We calculated the minimum direct gap, electron affinity and ionisation energy for 6 films with (001) faces that contain chlorine with LDA in CP2K. The results are given in the table.

```
crystal        crystal structure                    film  minimum direct gap (eV)  electron affinity (eV)  ionisation energy (eV)
KClO4(001)                     –   7 Å, O at the surface                    5.432                     2.1                   7.505
KCl(001)               rock salt                  18.7 Å                    5.041                     1.4                   6.428
NaAsClF5(001)                  –  8 Å, Cl at the surface                    3.477                     4.6                   8.060
CdCl2(001)                  Pnnm                   5.8 Å                    2.490                     4.9                   7.329
KSClO3(001)                    –   7 Å, S at the surface                    2.194                     3.7                   5.889
CdBiS2Cl(001)               Pnma                  12.5 Å                    0.871                     4.4                   5.271
```

On the whole, the ionisation energy was higher where the minimum direct gap was larger. This did not hold for KClO4(001) and NaAsClF5(001). Although the minimum direct gap was larger for KClO4(001) (5.432 eV) than for NaAsClF5(001) (3.477 eV), the ionisation energy of KClO4(001) (7.505 eV) was lower than that of NaAsClF5(001) (8.060 eV).